For 10 crystals of space group P4mm we calculated the mean nearest-neighbour distance, density and Fermi velocity with r2SCAN, running VASP, and the results are summarised below. The mean atomic mass column is derived from the formula and is not a result of the runs.

\begin{tabular}{lrrrr}
\hline
crystal & mean atomic mass (u) & mean nearest-neighbour distance (Å) & density (g/cm³) & mean Fermi velocity (×10⁵ m/s) \\
\hline
NiIrSi2 & 76.77 & 2.3518 & 10.06 & 4.7 \\
CoNiSiSn & 66.11 & 2.3617 & 8.03 & 3.5 \\
Pd2SiGe & 78.39 & 2.4949 & 8.68 & 7.9 \\
Al2CuRh & 55.10 & 2.4992 & 6.75 & 5.1 \\
Ti2CuRu & 65.09 & 2.5799 & 7.48 & 2.8 \\
VIrRuGe & 104.22 & 2.5914 & 12.58 & 3.9 \\
TiCu2W & 89.70 & 2.5942 & 10.69 & 2.3 \\
GaInSbP & 84.32 & 2.5986 & 5.70 & 8.8 \\
CuRhMo2 & 89.59 & 2.6224 & 10.39 & 2.4 \\
TaCuRhRu & 112.12 & 2.6269 & 13.08 & 4.1 \\
\hline
\end{tabular}

The largest mean nearest-neighbour distance belongs to TaCuRhRu (2.6269 Å), the smallest mean nearest-neighbour distance to NiIrSi2 (2.3518 Å). In most cases a crystal with a larger mean nearest-neighbour distance also has a higher mean atomic mass. Compare Al2CuRh and NiIrSi2: 2.4992 Å against 2.3518 Å for the mean nearest-neighbour distance, but 55.10 u against 76.77 u for the mean atomic mass, so the mean atomic mass of Al2CuRh is lower despite its larger mean nearest-neighbour distance. For Pd2SiGe and Al2CuRh the mean nearest-neighbour distance is almost equal (2.4949 Å, 2.4992 Å), whereas the mean atomic mass is 78.39 u for one and 55.10 u for the other.